Calculated values of band gap, electron affinity and ionisation energy for films that contain oxygen

The table below lists the band gap, electron affinity and ionisation energy of 7 films that contain oxygen, which I calculated with HSE06 in Quantum ESPRESSO. Prior to these calculations, the crystal structures were relaxed with r2SCAN.

```
crystal,crystal structure,film,band gap (eV),electron affinity (eV),ionisation energy (eV)
TiO2(001),Pbcn,9.8 Å,4.02,4.0,8.0
SiO2(001),rutile,12.1 Å,4.43,3.4,7.8
Al2O3(11-20),R3m,4.5 Å,4.56,2.9,7.4
Sr2PdO3(010),Immm,4.0 Å,2.11,2.1,4.3
LiScO2(001),P4_12_12,9.9 Å,4.60,1.3,5.9
YScO3(010),P2_1/m,5.6 Å,4.17,1.2,5.4
BaO(001),rock salt,8.4 Å,2.94,0.9,3.8
```

I obtain the largest electron affinity for TiO2(001), with 4.0 eV, and the smallest for BaO(001), with 0.9 eV. The electron affinity and the ionisation energy mostly rise together in this table: a larger electron affinity usually goes with a higher ionisation energy. The tendency does not hold for Sr2PdO3(010) and LiScO2(001). The electron affinity of Sr2PdO3(010) is larger (2.1 eV, against 1.3 eV for LiScO2(001)). Its ionisation energy is lower (4.3 eV, against 5.9 eV).